**Computed densities of states near the Fermi level, crystals that contain niobium**

Entries: 14 crystals that contain niobium. Columns: densities of states near the Fermi level, as calculated with LAK in VASP 6.6.1. Geometries come from an earlier relaxation with PBE. The atomic mass column is taken from the formula and was not calculated.

```
crystal             DOS within 0.2 eV of the Fermi level (states/eV per atom)  mean atomic mass (u)
NbW5 (Cmmm)                                                             0.377                 168.7
Ta3NbC4 (C2/m)                                                          0.317                  85.5
NbPb2BiO6 (P4/mmm)                                                      0.176                  81.2
HfNbSiC (R3m)                                                           0.669                  77.9
NbSnPb2O6 (P4/mmm)                                                      0.464                  72.2
TiTaNb2N4 (R3m)                                                         0.433                  58.8
Zr2NbN3 (P-3m1)                                                         0.350                  52.9
Zr2NbN3 (P-6m2)                                                         0.567                  52.9
HfNb2O6 (C222)                                                          0.621                  51.1
BaSrNb2O6 (P4/mmm)                                                      0.270                  50.7
NbVN2 (P3m1)                                                            0.416                  43.0
NbMn2AlS6 (R3)                                                          0.549                  42.2
ZrNbO4 (P-4m2)                                                          0.657                  41.4
NbSi4C5 (I-4m2)                                                         0.336                  26.5
```

HfNbSiC has the highest density of states near the Fermi level (0.669 states/eV per atom), NbPb2BiO6 the lowest (0.176 states/eV per atom). Knowing the mean atomic mass of a crystal here says little about its density of states near the Fermi level. With almost equal mean atomic mass, 51.1 u for HfNb2O6 and 50.7 u for BaSrNb2O6, the two still differ clearly in density of states near the Fermi level, at 0.621 states/eV per atom and 0.270 states/eV per atom.